**Table of formation energy, density and mean nearest-neighbour distance for crystals that contain caesium**

Calculations with PET-OMAD-S in UPET 0.3.1 gave the formation energy, density and mean nearest-neighbour distance of 16 crystals that contain caesium, which are collected in this table. The column of mean atomic mass was derived from the formulas alone.

```
crystal               formation energy (eV/atom)  density (g/cm³)  mean nearest-neighbour distance (Å)  mean atomic mass (u)
Cs3KBr4 (Pm-3m)                            −1.86            3.554                               3.5366                  94.7
CsSb (P2_1/c)                              −0.47            4.663                               3.3035                 127.3
CsPbI2Br (P4/mmm)                          −1.21            4.879                               3.2798                 134.8
CsNaICl (P4/mmm)                           −1.55            3.111                               3.2213                  79.6
Cs3RbPb4Br12 (Im-3m)                       −1.37            4.663                               3.1776                 113.6
CsKPb2Br6 (P4/mmm)                         −1.34            4.391                               3.1672                 106.6
CsPbBr2Cl (P4/mmm)                         −1.44            4.587                               3.1087                 107.1
CsHgIBr2 (P4/mmm)                          −1.05            5.655                               3.0502                 124.0
CsRbSnI3Br3 (C2)                           −1.20            4.578                               2.9265                 106.4
Cs4SnS4 (P-43m)                            −1.03            3.907                               2.8864                  86.5
CsLiS (P6_3/mmc)                           −1.17            3.614                               2.8000                  57.3
Cs2InCuCl6 (P-3m1)                         −1.40            3.953                               2.7410                  65.7
CsMgCl3 (P6_3/mmc)                         −2.03            3.171                               2.7132                  52.7
Cs2TiBr2Cl4 (Imm2)                         −1.84            3.690                               2.6665                  68.4
CsCu3S2 (P-3m1)                            −0.51            4.103                               2.3794                  64.6
CsRbHf2Cu2N4 (I-42m)                       −0.68            6.823                               2.2679                  75.8
```

The calculated mean nearest-neighbour distance was largest for Cs3KBr4 (3.5366 Å) and smallest for CsRbHf2Cu2N4 (2.2679 Å). Crystals with a larger mean nearest-neighbour distance mostly had a higher mean atomic mass as well. The tendency did not hold for Cs3KBr4 and CsHgIBr2. Cs3KBr4 had a mean nearest-neighbour distance of 3.5366 Å and a mean atomic mass of 94.7 u, while CsHgIBr2 had 3.0502 Å and 124.0 u, so the larger mean nearest-neighbour distance came with the lower mean atomic mass. Similar mean nearest-neighbour distances did not mean similar mean atomic masses. CsNaICl and Cs3RbPb4Br12 had mean nearest-neighbour distances of 3.2213 Å and 3.1776 Å but mean atomic masses of 79.6 u and 113.6 u.